**Crystals of space group P-4m2: calculated shear modulus and elastic constant C13**

We calculated the shear modulus and elastic constant C13 of 13 crystals of space group P-4m2 at the PET-OMAD-S level with UPET. The values are listed in the table below.

| crystal | shear modulus (GPa) | C13 (GPa) |
|---|---|---|
| Si7Ge8Sn | 41 | 51 |
| TiNbAl4CuRu | 32 | 100 |
| Cd2SeS | 15 | 49 |
| Al2PN | 66 | 95 |
| GaInSb2 | 23 | 33 |
| Zr2Al3Ga3 | 52 | 68 |
| Al6BiSb5 | 28 | 36 |
| Ga6BiSb5 | 24 | 36 |
| Ga4AsP3 | 43 | 55 |
| Hg2TeSe | 12 | 40 |
| In6BiSb5 | 21 | 35 |
| MgZnO2 | 42 | 114 |
| YTaGa3Ag3 | 41 | 85 |

There is a broad tendency for the shear modulus to increase with the elastic constant C13: entries with a higher elastic constant C13 mostly show a higher shear modulus. The trend does not hold for TiNbAl4CuRu and Ga4AsP3. The elastic constant C13 is higher for TiNbAl4CuRu (100 GPa) than for Ga4AsP3 (55 GPa), but the shear modulus of TiNbAl4CuRu, 32 GPa, is lower than the 43 GPa of Ga4AsP3.

Taking the 4 entries that contain antimony separately, we obtain a mean elastic constant C13 of 35 GPa, against 73 GPa for the rest of the table. The elastic constant C13 ranges from 33 GPa for GaInSb2 to 114 GPa for MgZnO2.